Tblite was used to calculate elastic constant C44, bulk modulus and elastic constant C13 at the GFN1-xTB level for 20 crystals of space group R3m, and the table reports the values obtained. The column for mean atomic mass is derived from the composition alone.

| crystal | C44 (GPa) | mean atomic mass (u) | bulk modulus (GPa) | C13 (GPa) |
|---|---|---|---|---|
| HfSi4PbN8 | 86.7 | 43.58 | 166 | 103 |
| Si5Ge3Sn2 | 25.8 | 59.57 | 72 | 44 |
| Al4AsP2N | 25.9 | 32.35 | 71 | 40 |
| Al2GaInP4 | 29.0 | 45.30 | 70 | 41 |
| Al4SbAsP2 | 7.4 | 45.82 | 69 | 40 |
| Al2GaIn4P7 | 25.7 | 57.13 | 69 | 43 |
| Al3In4P7 | 25.4 | 54.07 | 69 | 44 |
| Al3In2P5 | 26.5 | 46.55 | 69 | 42 |
| Ga4BAs5 | 29.5 | 66.43 | 68 | 38 |
| Al3Ga2As2P3 | 29.6 | 46.32 | 66 | 35 |
| In5P4N | 19.9 | 71.20 | 66 | 44 |
| In4P3N | 19.6 | 70.78 | 65 | 44 |
| SiGeSn3 | 18.5 | 91.37 | 64 | 43 |
| Ga2In5As3P4 | 15.8 | 75.87 | 63 | 44 |
| Al3Ga2As5 | 25.2 | 59.50 | 63 | 37 |
| WSeS | 22.0 | 98.29 | 61 | 15 |
| Ga4SbAs2P | 23.3 | 72.68 | 59 | 34 |
| Ga7SbAs5P | 24.4 | 72.53 | 58 | 33 |
| SiGe3Sn6 | 12.0 | 95.82 | 57 | 43 |
| AlIn2As2P5 | 26.7 | 56.13 | 49 | 11 |

A higher mean atomic mass is mostly accompanied by a lower bulk modulus. Compare SiGeSn3 (mean atomic mass 91.37 u, bulk modulus 64 GPa) with AlIn2As2P5 (mean atomic mass 56.13 u, bulk modulus 49 GPa). Here the crystal with the higher mean atomic mass has the higher bulk modulus. Bulk modulus ranges from 49 GPa for AlIn2As2P5 to 166 GPa for HfSi4PbN8.